Calculated maximum atomic spin moment and Fermi velocity are given for 15 crystals with the Heusler structure. The calculations were done with LDA in GPAW. Before these calculations, the structures had been relaxed with PBEsol. The mean atomic mass is not a result of the calculations. It follows from the formula.

| crystal | mean atomic mass (u) | max. spin moment of an atom (μB) | mean Fermi velocity (×10⁵ m/s) |
|---|---|---|---|
| MnAlFe2 | 48 | 2.0 | 1.1 |
| MnAlCo2 | 50 | 2.5 | 1.5 |
| MnNi2Si | 50 | 3.0 | 3.7 |
| AlFeCo2 | 50 | 2.6 | 4.9 |
| CoNi2Si | 51 | 0.9 | 2.1 |
| GaFe2Co | 60 | 1.8 | 2.3 |
| VCo2Ge | 60 | 0.8 | 1.6 |
| CoNi2Rh | 70 | 1.7 | 1.9 |
| MnNi2Sn | 73 | 3.3 | 4.2 |
| Ni2MoSn | 83 | 0.3 | 2.2 |
| NiAg2Ru | 94 | 1.4 | 2.6 |
| MnCo2Pb | 95 | 3.1 | 5.1 |
| MnAg2Sn | 97 | 3.7 | 6.5 |
| NiPt2Ru | 137 | 1.0 | 2.5 |
| FeOs2Sn | 139 | 2.7 | 2.7 |

The maximum atomic spin moment and the Fermi velocity tend to rise together. A larger maximum atomic spin moment is mostly found with a higher Fermi velocity. MnAlFe2 is an exception. Its maximum atomic spin moment is larger than that of Ni2MoSn (2.0 μB against 0.3 μB). Yet its Fermi velocity, 1.1 ×10⁵ m/s, is lower than that of Ni2MoSn, 2.2 ×10⁵ m/s. Of all entries, the Fermi velocity of MnAg2Sn is highest (6.5 ×10⁵ m/s). That of MnAlFe2 is lowest (1.1 ×10⁵ m/s).